For 12 crystals of four elements I computed the formation energy and volume per atom with rev-vdW-DF2 in CP2K, and the results are collected in the table below. The mean atomic mass in the table is not a calculated result but follows directly from the formula.

| crystal | formation energy (eV/atom) | mean atomic mass (u) | volume per atom (Å³) |
|---|---|---|---|
| AlBSeC (P3m1) | 0.26 | 32 | 12.6 |
| HfTiTa2Si8 (P2) | −0.46 | 68 | 14.9 |
| YRe2SiC (Cmcm) | −0.46 | 100 | 15.5 |
| HfTa3Si2Ge2 (Pm) | −0.31 | 115 | 16.5 |
| Ti4Pd3PtGe4 (P-43m) | −0.65 | 83 | 17.7 |
| Si4Ge3Pb2C3 (P3m1) | 0.46 | 65 | 18.5 |
| Nb2WMoSe8 (Imm2) | −0.71 | 91 | 21.8 |
| Hf2PtSe2S4 (P-3m1) | −1.21 | 93 | 21.9 |
| CaBiS2F (P4/nmm) | −1.90 | 66 | 21.9 |
| Zr4Hf3SnS16 (C2/m) | −1.61 | 64 | 22.1 |
| MgSc4ZnSe8 (F-43m) | −1.54 | 64 | 24.6 |
| CsRbCd2Br6 (Fm-3m) | −1.48 | 92 | 34.0 |

The volume per atom spans from 12.6 Å³ for AlBSeC up to 34.0 Å³ for CsRbCd2Br6. On the whole, a higher formation energy goes along with a smaller volume per atom in this set. The trend breaks for Si4Ge3Pb2C3 relative to HfTiTa2Si8, where a higher formation energy (0.46 eV/atom rather than −0.46 eV/atom) comes with a volume per atom that is larger, namely 18.5 Å³ rather than 14.9 Å³.